The values in the table were obtained from PBE+D3 calculations in GPAW and cover the effective electron mass and band gap of 8 crystals that contain germanium. Before these calculations, the structures were relaxed with PBEsol. Unlike the other columns, the mean atomic mass did not come from the calculations. It followed directly from the formula.

```
crystal	structure	mean atomic mass (u)	electron mass (mₑ)	band gap (eV)
Si3GeO8	C2	23.7	0.60	4.9
Si3GeO8	C2/m	23.7	0.45	3.9
Li4Ge3SnN4O4	P1	30.3	0.38	2.9
Li2GeSnN2O2	Pc	33.2	0.34	2.4
Li4GeSn3N4O4	P1	36.0	0.32	2.0
Ge3N2O3	Cmc2_1	36.7	0.20	1.4
Ge3N4	P31c	39.1	0.25	2.2
GeSn3O8	C2/m	46.4	0.19	1.0
```

Si3GeO8 (C2) gave the largest effective electron mass of all the crystals listed (0.60 mₑ), and GeSn3O8 gave the smallest effective electron mass (0.19 mₑ). The effective electron mass and the band gap mostly rose together: crystals with a larger effective electron mass generally showed a larger band gap. Li4GeSn3N4O4 did not follow this tendency. Its effective electron mass was larger than that of Ge3N4 (0.32 mₑ against 0.25 mₑ), yet its band gap was smaller, at 2.0 eV against 2.2 eV.